The table below lists 12 single layers that contain bismuth with their minimum direct gap, electron affinity, mean nearest-neighbour distance and ionisation energy, all calculated with rev-vdW-DF2 in VASP 6.6.1.

```
crystal    minimum direct gap (eV)  electron affinity (eV)  mean nearest-neighbour distance (Å)  ionisation energy (eV)
Bi2S3                        1.488                     5.5                               2.7881                    6.61
BiSb3Se6                     0.965                     5.1                               2.8305                    5.74
BiBrO                        2.848                     5.0                               2.6235                    7.46
Ge2Bi2Se5                    0.831                     5.0                               2.8436                    5.71
BiSbTeSe2                    1.201                     5.0                               2.9163                    5.81
BiIO                         1.903                     4.9                               2.6984                    6.44
BiClO                        3.414                     4.9                               2.5722                    7.63
Bi3SbTe6                     1.126                     4.6                               3.0739                    5.46
BiSbTe3                      1.029                     4.5                               3.0707                    5.30
BiSb5Te9                     0.961                     4.5                               3.0436                    5.23
Bi                           0.530                     3.8                               3.0281                    4.29
NbSn2BiO6                    2.863                     2.9                               2.0764                    5.70
```

The minimum direct gap and the mean nearest-neighbour distance tend to move in opposite directions in this table. The trend breaks for Bi3SbTe6 and Ge2Bi2Se5. Although Bi3SbTe6 has the larger minimum direct gap of the two (1.126 eV and 0.831 eV), its mean nearest-neighbour distance is larger, at 3.0739 Å against 2.8436 Å. NbSn2BiO6 sits at the low end with a mean nearest-neighbour distance of 2.0764 Å, and Bi3SbTe6 at the high end with 3.0739 Å. A close match in minimum direct gap does not mean a close mean nearest-neighbour distance. BiBrO and NbSn2BiO6 have 2.848 eV and 2.863 eV, but 2.6235 Å and 2.0764 Å.